### Table of formation energy, effective hole mass and maximum zone-centre phonon frequency without LO shift for crystals of space group I-4 that contain phosphorus

The table below lists the formation energy, effective hole mass and maximum zone-centre phonon frequency without LO shift of 15 crystals of space group I-4 that contain phosphorus, all calculated with r2SCAN in the unnamed code.

| crystal | formation energy (eV/atom) | hole mass (mₑ) | max. phonon at Γ, no LO shift (cm⁻¹) |
|---|---|---|---|
| MgCdPb2P4 | -0.11 | 0.097 | 355 |
| SrCdSn2P4 | -0.32 | 0.257 | 350 |
| MgCdSn2P4 | -0.30 | 0.266 | 363 |
| Be2SiSnP4 | -0.36 | 0.271 | 598 |
| MgCdGe2P4 | -0.29 | 0.285 | 384 |
| Zn2SiGeP4 | -0.35 | 0.293 | 472 |
| CaCdSn2P4 | -0.35 | 0.325 | 347 |
| Al4GaP5 | -0.70 | 0.337 | 441 |
| Al5AsP4 | -0.72 | 0.348 | 435 |
| MgCdSi2P4 | -0.41 | 0.357 | 479 |
| CuAu2PS4 | -0.13 | 0.712 | 442 |
| CuAg2PS4 | -0.31 | 0.899 | 479 |
| Zn2GaPN4 | -0.59 | 1.010 | 884 |
| Li2CuPS4 | -0.86 | 1.382 | 511 |
| AlPO4 | -2.85 | 4.394 | 1117 |

The largest effective hole mass in the table belongs to AlPO4 (4.394 mₑ), and the smallest to MgCdPb2P4 (0.097 mₑ). As a rule of thumb for this table, a larger effective hole mass goes along with a higher maximum zone-centre phonon frequency without LO shift, though not in every case. The tendency does not hold for Al5AsP4 and Be2SiSnP4. Although the effective hole mass of Al5AsP4 is larger (0.348 mₑ against 0.271 mₑ), its maximum zone-centre phonon frequency without LO shift is lower than that of Be2SiSnP4 (435 cm⁻¹ against 598 cm⁻¹). Splitting the table helps here: the 3 crystals that contain aluminium reach a mean effective hole mass of 1.693 mₑ, and the remaining ones 0.513 mₑ. No steady trend appears in the series MgCdSn2P4 0.266 mₑ, CaCdSn2P4 0.325 mₑ, SrCdSn2P4 0.257 mₑ: as one element is exchanged for the next one down its group, the effective hole mass changes direction along the way.